### Crystals of four elements compared by shear modulus, static permittivity, volume per atom and electronic permittivity

We calculate the shear modulus, static permittivity, volume per atom and electronic permittivity of 7 crystals of four elements with PBE, using the unnamed plane-wave code, and collect the results in the table below.

```
crystal     structure  shear modulus (GPa)  static relative permittivity  volume per atom (Å³)  electronic relative permittivity
MgZn2Cd2S5        R3m                 22.0                           9.3                23.035                             5.586
AlCuSiSe4         I-4                 26.5                          10.2                23.294                             7.962
Y2Al3In3N8       Cmm2                 45.7                          12.3                14.292                             6.670
Sc4AlInN6          C2                128.1                          53.4                11.277                             9.047
Sc2Al3GaN6       C2/m                150.7                          36.5                 9.701                             7.573
SiGe4SnN8         R3m                152.8                          17.7                10.499                             7.036
ScAl3Ga2N6       C2/m                154.8                          37.4                 9.404                             7.069
```

ScAl3Ga2N6 has the highest shear modulus in the table (154.8 GPa), and MgZn2Cd2S5 has the lowest shear modulus (22.0 GPa). The volume per atom mostly decreases as the shear modulus increases: a higher shear modulus usually comes with a smaller volume per atom. Compared with MgZn2Cd2S5, AlCuSiSe4 has a higher shear modulus (26.5 GPa against 22.0 GPa) but a larger volume per atom (23.294 Å³ against 23.035 Å³), contrary to the trend. The 3 crystals that contain scandium have a mean shear modulus of 144.5 GPa, and the others one of 61.8 GPa.